# Computed ionisation energy and electron affinity for films with (001) faces

For 9 films with (001) faces, we calculated the ionisation energy and electron affinity with RPBE, using SIESTA 5.4.2. The results are collected in the table below. Relaxation of the crystal structures had been carried out earlier, with PBEsol.

| crystal | crystal structure | film | ionisation energy (eV) | electron affinity (eV) |
|---|---|---|---|---|
| GeSnO4(001) | P2_1/c | 9.8 Å | 7.23 | 6.364 |
| KBrO4(001) | I4_1/a | 6.5 Å | 7.16 | 3.746 |
| Al4SiO8(001) | C2/m | 22.1 Å | 6.43 | 3.693 |
| Si3Ge2(001) | C2/m | 10.6 Å, H-capped | 4.77 | 3.437 |
| YNbO4(001) | P2/c | 7.9 Å | 6.80 | 3.248 |
| Ta3N5(001) | Cmcm | 15.4 Å | 4.30 | 3.091 |
| LiAlO2(001) | P4_12_12 | 11.0 Å | 6.21 | 2.196 |
| Mg4ZnO5(001) | Immm | 22.4 Å | 4.11 | 2.057 |
| HfO2(001) | rutile | 9.6 Å | 5.62 | 1.503 |

Crystals with a larger electron affinity tend to have a higher ionisation energy as well, although the trend is not strict. Compared with LiAlO2(001), Si3Ge2(001) has a larger electron affinity (3.437 eV versus 2.196 eV) but an ionisation energy that is lower (4.77 eV versus 6.21 eV), contrary to the general tendency. Of all entries, GeSnO4(001) shows the highest ionisation energy and Mg4ZnO5(001) the lowest, at 7.23 eV and 4.11 eV respectively.